Substitution energy, change in volume per atom and maximum gap near the Fermi level of gallium-doped crystals

The substitution energy, change in volume per atom and maximum gap near the Fermi level given here for 9 gallium-doped crystals are calculated values, obtained with PBE in GPAW.

```json
[
  {"crystal": "Li2AlInS4", "crystal structure": "I-4", "defect": "Ga-doped, cell of 32 atoms", "substitution energy (eV)": -0.3, "change in volume (%)": -1.477, "max. gap near the Fermi level (eV)": 2.925},
  {"crystal": "Ge2SnTeSe2", "crystal structure": "P3m1", "defect": "Ga-doped, cell of 24 atoms", "substitution energy (eV)": 0.1, "change in volume (%)": -2.153, "max. gap near the Fermi level (eV)": 0.375},
  {"crystal": "ZnCdSeS", "crystal structure": "P3m1", "defect": "Ga-doped, cell of 32 atoms", "substitution energy (eV)": 0.6, "change in volume (%)": -0.252, "max. gap near the Fermi level (eV)": 0.785},
  {"crystal": "GeSiC2", "crystal structure": "R3m", "defect": "Ga-doped, cell of 28 atoms", "substitution energy (eV)": 0.7, "change in volume (%)": 1.066, "max. gap near the Fermi level (eV)": 0.240},
  {"crystal": "Li2ZnSnS4", "crystal structure": "I-4", "defect": "Ga-doped, cell of 32 atoms", "substitution energy (eV)": 0.7, "change in volume (%)": -1.540, "max. gap near the Fermi level (eV)": 2.140},
  {"crystal": "ZnCd3Se4", "crystal structure": "P-43m", "defect": "Ga-doped, cell of 32 atoms", "substitution energy (eV)": 0.8, "change in volume (%)": 1.385, "max. gap near the Fermi level (eV)": 0.481},
  {"crystal": "CdTe", "crystal structure": "zinc blende", "defect": "Ga-doped, cell of 32 atoms", "substitution energy (eV)": 1.0, "change in volume (%)": 0.160, "max. gap near the Fermi level (eV)": 0.422},
  {"crystal": "SiC", "crystal structure": "Imm2", "defect": "Ga-doped, cell of 30 atoms", "substitution energy (eV)": 1.0, "change in volume (%)": 0.828, "max. gap near the Fermi level (eV)": 0.305},
  {"crystal": "LiH", "crystal structure": "rock salt", "defect": "Ga-doped, cell of 54 atoms", "substitution energy (eV)": 3.1, "change in volume (%)": 4.412, "max. gap near the Fermi level (eV)": 1.505}
]
```

In most cases, the substitution energy is higher where the change in volume per atom is larger. An exception is formed by Ga-doped GeSiC2 and Ga-doped CdTe: Ga-doped GeSiC2 has the larger change in volume per atom (1.066 % against 0.160 %), yet its substitution energy is lower (0.7 eV against 1.0 eV). The highest substitution energy in the table is found for Ga-doped LiH (3.1 eV), the lowest for Ga-doped Li2AlInS4 (-0.3 eV).

The defects are neutral, and their energies refer to atoms exchanged with the pure elements.